The following table holds calculated maximum shift of a host atom and defect formation energy for 7 point defects in crystals that contain silicon. The calculations used optB88-vdW and were run in CP2K.

| crystal | crystal structure | defect | max. shift of a host atom (Å) | defect formation energy (eV) |
|---|---|---|---|---|
| Ni2Si | Pnma | Ni-on-Si antisite, cell of 24 atoms | 0.19 | 2.0 |
| Si3Ge3N8 | P3 | Li interstitial, cell of 29 atoms | 0.20 | 0.5 |
| SiGe11 | Cm | Ge vacancy (site 3 of 11), cell of 23 atoms | 0.47 | 2.5 |
| Si11C | Pm | H interstitial, cell of 25 atoms | 0.75 | -0.1 |
| Si3Ge4Sn | Pmm2 | Sn-on-Ge antisite (next to 2 Si and 2 Sn), cell of 32 atoms | 0.13 | 0.5 |
| SiGe4 | C2/m | Ge vacancy (site 4 of 4), cell of 29 atoms | 0.37 | 2.2 |
| Hf2SiSnO8 | I-4m2 | Hf vacancy (8-fold site), cell of 23 atoms | 0.36 | 18.4 |

The highest defect formation energy in the table belongs to the Hf vacancy in Hf2SiSnO8, the lowest defect formation energy to the H interstitial in Si11C. In this table, the maximum shift of a host atom and the defect formation energy are not related in any clear way. The defects carry no charge, and atoms removed or added are exchanged with the pure elements.